Tabulated volume per atom and minimum direct gap for crystals that contain strontium

The table that follows gives calculated values of volume per atom and minimum direct gap for 18 crystals that contain strontium. All calculations were run in SIESTA with WC.

```
crystal           structure  volume per atom (Å³)  minimum direct gap (eV)
Sr3BiN                Pm-3m                27.781                    0.154
Sr3Bi2O8               R-3m                16.882                    0.811
Sr2ScNbO6              Amm2                13.272                    1.367
SrCdPF               P4/nmm                19.467                    1.376
Sr2TiPbO6             Fm-3m                13.480                    1.695
Sr2BrN                 R-3m                23.868                    2.019
SrTi2PbO6              P4mm                12.074                    2.344
SrO                P6_3/mmc                19.951                    2.658
Sr2HfTiO6              Amm2                12.959                    2.869
Sr2CaS3               P-3m1                25.300                    2.902
SrZr2PbO6              Cmmm                13.902                    3.085
Sr2ZrHfO6             Fm-3m                13.959                    3.405
BaSrZr2O6              Amm2                14.423                    3.425
BaSrZr2O6             I-42m                14.242                    3.448
SrLaGaO4               I4mm                13.307                    3.522
SrHfO3                 Imma                13.506                    4.032
Sr2SiO4              I4/mmm                12.006                    4.668
CsSrF3     cubic perovskite                21.283                    6.396
```

No crystal in the table exceeds CsSrF3 in minimum direct gap (6.396 eV), and none falls below Sr3BiN (0.154 eV). No clear relation between minimum direct gap and volume per atom emerges from this table.

Calculations of this kind do not show whether all of these crystals can be made. Some of them exist only on paper.